This section treats 11 crystals that contain calcium. The table gives their band gap and effective electron mass, each computed with mTASK in VASP 6.6.1. Before these calculations, we relax the crystal structures with r2SCAN.

```
crystal     structure  band gap (eV)  electron mass (mₑ)
CaMg2BiN       P4/mmm            0.9               0.093
CaMg2AsN       P4/mmm            1.4               0.150
CaMg2SbN       P4/mmm            1.2               0.170
Ca3SiO           Imma            1.0               0.180
CaMg2PN        P4/mmm            1.7               0.187
Ca6Si2SO         C2/m            1.6               0.312
CaMgSn2O6          R3            4.8               0.406
Ca2CdSe2F2      P-4m2            3.8               0.409
SrCaZr2O6      P4/mmm            4.9               0.539
Ca2TaAlO6       Fm-3m            4.9               0.835
Ca2HgC3N6        C2/m            2.2               1.100
```

A larger band gap tends to go with a larger effective electron mass in this table. Compare CaMg2AsN with Ca3SiO. The band gap of CaMg2AsN is larger (1.4 eV against 1.0 eV), while its effective electron mass is smaller (0.150 mₑ against 0.180 mₑ). Likewise, CaMgSn2O6 reaches a larger band gap than Ca2HgC3N6 (4.8 eV versus 2.2 eV) and still has a smaller effective electron mass, with 0.406 mₑ against 1.100 mₑ.